For 16 films that contain aluminium I have put together the density of states near the Fermi level and work function below. None of these numbers are measured. They come from r2SCAN+rVV10 calculations run in VASP 6.6.1. The crystal structures themselves had been relaxed beforehand with a different method, PBE.

| crystal | crystal structure | film | DOS within 0.2 eV of the Fermi level (states/eV per atom) | work function (eV) |
|---|---|---|---|---|
| AlPt(001) | P2_13 | 7.4 Å | 0.33 | 4.6 |
| Al5Bi2Sb3(100) | – | 14 Å, Bi at the surface | 0.40 | 4.1 |
| Al2Cu(001) | C2/m | 4.5 Å | 0.43 | 4.4 |
| TiAl2(010) | – | 12 Å, Al at the surface | 0.44 | 4.4 |
| Al3Ni(11-20) | R-3m | 7.2 Å | 0.45 | 4.4 |
| HfAl3(100) | I4/mmm | 8.0 Å | 0.49 | 4.4 |
| Al2Ni7S6(10-11) | – | 12 Å, Al at the surface | 0.51 | 5.3 |
| Al5Mo(10-10) | P6_322 | 4.3 Å | 0.61 | 4.5 |
| ZrAl3(100) | – | 8 Å, Al at the surface | 0.62 | 4.3 |
| Zr2Al3Ir3(100) | – | 8 Å, Ir at the surface | 0.65 | 4.2 |
| TiAlAs(010) | Fdd2 | 4.4 Å | 0.67 | 4.0 |
| TiAl3Ni2(10-10) | P-3m1 | 9.7 Å | 0.69 | 4.2 |
| Ti2Al3Ir(010) | – | 12 Å, Ir at the surface | 0.70 | 4.3 |
| Al4RuMo(100) | Cmmm | 4.5 Å | 0.81 | 4.5 |
| AlMo3(010) | Immm | 6.6 Å | 0.82 | 4.9 |
| TiAl4(100) | C2/m | 3.6 Å | 0.87 | 4.5 |

In this table the work function and the density of states near the Fermi level show no clear relation to each other. The 3 crystals that contain molybdenum have a mean density of states near the Fermi level of 0.75 states/eV per atom, the others one of 0.56 states/eV per atom. Of the crystals in the table, TiAl4(100) has the highest density of states near the Fermi level (0.87 states/eV per atom) and AlPt(001) the lowest density of states near the Fermi level (0.33 states/eV per atom).